**Gap between filled and empty levels and maximum atomic spin moment of point defects in crystals that contain oxygen**

The values in the following table, the gap between filled and empty levels and maximum atomic spin moment of 9 point defects in crystals that contain oxygen, were obtained from PBE calculations in CP2K. The geometries were taken from an earlier relaxation with PBEsol, a method different from the one used here.

```
crystal,crystal structure,defect,gap between filled and empty levels (eV),max. spin moment of an atom (μB)
TiSiO4,P2,"Sb-doped, cell of 36 atoms",0.774,0.525
AlGaO3,C2/m,"Pb-doped, cell of 30 atoms",0.000,0.416
LiAlO2,R-3m,"F interstitial, −0.75% biaxial strain in the (0001) plane, cell of 29 atoms",1.493,0.488
SiO2,P3_221,16.7% Ga,0.031,0.234
SrTiO3,R3m,"Sr vacancy, cell of 34 atoms",0.000,0.129
SiGeO4,C222_1,"Fe-doped, cell of 24 atoms",0.959,3.197
BaHfSO2,P4mm,"Fe-doped, cell of 40 atoms",0.602,3.065
SiGe3O8,C2,12.5% Cl,0.744,0.640
MgZnO2,P-4m2,"Zn vacancy, cell of 31 atoms",0.000,0.353
```

Crystals with a larger gap between filled and empty levels tend to have a larger maximum atomic spin moment as well. The F interstitial in LiAlO2 and Fe-doped BaHfSO2 provide a counterexample. The gap between filled and empty levels of the F interstitial in LiAlO2 is larger (1.493 eV against 0.602 eV), but the maximum atomic spin moment of the F interstitial in LiAlO2 is smaller (0.488 μB against 3.065 μB). SiO2 with 16.7% Ga and Pb-doped AlGaO3 likewise break the trend: SiO2 with 16.7% Ga has the larger gap between filled and empty levels (0.031 eV against 0.000 eV), yet its maximum atomic spin moment of 0.234 μB is smaller than the 0.416 μB found for Pb-doped AlGaO3.